## Calculated band gap and volume per atom of crystals that contain iodine

The table below lists the band gap and volume per atom of 7 crystals that contain iodine. All values were calculated with PBE+D3 using SIESTA.

| crystal | band gap (eV) | volume per atom (Å³) |
|---|---|---|
| AgAuIBr (P3m1) | 0.21 | 28.0 |
| MgZnIN (R3m) | 0.00 | 16.9 |
| CuI (zinc blende) | 1.56 | 28.2 |
| CdI2 (CdI2 type) | 2.36 | 36.1 |
| CdI2 (R3m) | 2.30 | 36.2 |
| MgZnPI (P3m1) | 0.96 | 28.4 |
| Sb4Se3SI4 (Pm) | 1.22 | 32.1 |

Of all the crystals listed, CdI2 (CdI2 type) has the largest band gap, at 2.36 eV. The smallest band gap belongs to MgZnIN, at 0.00 eV. Crystals with a larger volume per atom tend to have a larger band gap as well. CdI2 (R3m) and CdI2 (CdI2 type) are one example that goes against this tendency. CdI2 (R3m) has the larger volume per atom (36.2 Å³ against 36.1 Å³), but its band gap is smaller: 2.30 eV against 2.36 eV. A similar volume per atom does not mean a similar band gap. AgAuIBr (28.0 Å³) and CuI (28.2 Å³) show this, with band gaps of 0.21 eV and 1.56 eV.

It is worth remembering that PBE+D3 usually gives band gaps smaller than those found by measurement.